### Table of work function and density of states near the Fermi level for films with (100) faces

Below are the work function and density of states near the Fermi level of 10 films with (100) faces. Every value was computed with r2SCAN+SOC using the unnamed code. Structures were not relaxed in these runs but taken from a prior relaxation with r2SCAN.

| crystal | crystal structure | film | work function (eV) | DOS within 0.2 eV of the Fermi level (states/eV per atom) |
|---|---|---|---|---|
| W2MoSi6(100) | C2/m | 15.6 Å | 4.58 | 0.250 |
| BaPt4Si4(100) | I4/m | 16.9 Å | 4.23 | 0.300 |
| TiWO4(100) | I-4m2 | 5.8 Å | 4.49 | 0.454 |
| ThPt2Si2(100) | P4/nmm | 8.5 Å | 4.10 | 0.530 |
| Hf2Si(100) | I4/mcm | 13.0 Å | 2.89 | 0.559 |
| Ti2MoGe2(100) | P4/mbm | 13.2 Å | 4.30 | 0.677 |
| WMo(100) | C2/m | 8.9 Å | 4.74 | 0.729 |
| Nb8Au(100) | I4/mmm | 14.5 Å | 3.78 | 1.063 |
| MgPd2Pt5(100) | I4/mmm | 5.8 Å | 5.08 | 1.232 |
| Zr2Sb(100) | I4/mmm | 6.1 Å | 3.55 | 1.318 |

Knowing the density of states near the Fermi level of a crystal in this table tells one little about its work function. Of all the entries, Zr2Sb(100) comes out with the highest density of states near the Fermi level (1.318 states/eV per atom) and W2MoSi6(100) with the lowest density of states near the Fermi level (0.250 states/eV per atom).